### Results for films with (110) faces: mean nearest-neighbour distance and surface energy

The mean nearest-neighbour distance and surface energy of 8 films with (110) faces are listed below. They were computed with SevenNet 0.13.0, using SevenNet-l3i5.

| crystal | crystal structure | film | mean nearest-neighbour distance (Å) | surface energy (J/m²) |
|---|---|---|---|---|
| Fe(110) | bcc | 5.9 Å | 2.45 | 2.26 |
| MgO(110) | rock salt | 10.4 Å | 2.07 | 2.08 |
| TaC(110) | zinc blende | 5.1 Å | 2.06 | 1.88 |
| TiO2(110) | I4_1/amd | 5.3 Å | 1.82 | 0.91 |
| GaAs(110) | zinc blende | 16.3 Å | 2.47 | 0.54 |
| LiZn(110) | CsCl type | 8.6 Å | 2.64 | 0.37 |
| PbTe(110) | rock salt | 9.1 Å | 3.08 | 0.23 |
| Sr(110) | bcc | 6.6 Å | 3.95 | 0.13 |

The mean nearest-neighbour distance is largest for Sr(110), with 3.95 Å. It is smallest for TiO2(110), with 1.82 Å. As a tendency, the mean nearest-neighbour distance is smaller in crystals whose surface energy is higher. This does not hold for every pair. Fe(110) does not fit the pattern when set beside TiO2(110). Its surface energy is higher (2.26 J/m² against 0.91 J/m²). Its mean nearest-neighbour distance is larger (2.45 Å against 1.82 Å).